## Density of states near the Fermi level, minimum optical phonon frequency and density of crystals that contain iron

Listed below are 12 crystals that contain iron together with their density of states near the Fermi level, minimum optical phonon frequency and density, as obtained from calculations with PBEsol in the unnamed plane-wave code.

```
crystal      structure  DOS within 0.2 eV of the Fermi level (states/eV per atom)  min. optical phonon at Γ (cm⁻¹)  density (g/cm³)
ZrFe2      cubic Laves                                                        0.9                              167            8.131
MnFeB2          Pmn2_1                                                        0.5                              232            6.953
FeNi6Pt         P4/mmm                                                        1.2                              122           11.227
V2AlFe3         P4/mmm                                                        0.8                              148            7.231
LiFe3       Cu3Au type                                                        0.7                              240            6.838
Fe3Sn            Fm-3m                                                        0.8                              179            9.193
MnFe2Co         P4/mmm                                                        1.1                              211            8.650
MnFeNi            P3m1                                                        1.3                              124            9.215
Fe2CoSi          F-43m                                                        0.4                              268            7.792
Fe3Au       Cu3Au type                                                        0.9                              139           11.924
Sr2TiFeO6       P4/mmm                                                        0.2                              111            5.507
FeNi3       Cu3Au type                                                        0.7                              211            9.074
```

Among the entries, MnFeNi has the highest density of states near the Fermi level, at 1.3 states/eV per atom, and Sr2TiFeO6 has the lowest density of states near the Fermi level, at 0.2 states/eV per atom. The data suggest that density and density of states near the Fermi level are linked, in the sense that a higher density of states near the Fermi level is mostly found together with a higher density.

A counterexample is provided by Fe2CoSi and LiFe3. The former has the higher density, 7.792 g/cm³ as opposed to 6.838 g/cm³, but the lower density of states near the Fermi level, 0.4 states/eV per atom as opposed to 0.7 states/eV per atom. The crystals MnFeNi and FeNi3 have nearly the same density (9.215 g/cm³ and 9.074 g/cm³) but clearly different values of density of states near the Fermi level (1.3 states/eV per atom and 0.7 states/eV per atom).